The mean nearest-neighbour distance and minimum direct gap shown below were computed for 8 crystals of two elements using r2SCAN+D3(BJ)-ATM in the unnamed plane-wave code.

| crystal | structure | mean nearest-neighbour distance (Å) | minimum direct gap (eV) |
|---|---|---|---|
| TiO2 | I4_1/amd | 1.930 | 2.9 |
| WO2 | P6_3/mmc | 2.034 | 1.8 |
| Al2O3 | Pna2_1 | 1.794 | 6.1 |
| V2O5 | C2/m | 1.793 | 1.8 |
| Ga2O3 | P6_3/mmc | 1.939 | 2.9 |
| ScN | rock salt | 2.243 | 1.3 |
| In2O3 | Fdd2 | 2.113 | 1.3 |
| Ag2S3 | Fdd2 | 2.237 | 1.1 |

At one end of the range stands Al2O3, with a minimum direct gap of 6.1 eV, and at the other Ag2S3, with 1.1 eV. The mean nearest-neighbour distance and the minimum direct gap broadly move in opposite directions: where the mean nearest-neighbour distance is larger, the minimum direct gap is usually smaller.

An example of an exception is provided by TiO2 and V2O5. The mean nearest-neighbour distance is larger for TiO2 (1.930 Å) than for V2O5 (1.793 Å), but the minimum direct gap is larger for TiO2, at 2.9 eV against 1.8 eV. Consider Al2O3 and V2O5: their mean nearest-neighbour distances nearly coincide (1.794 Å and 1.793 Å), whereas the minimum direct gap is 6.1 eV for the former and 1.8 eV for the latter.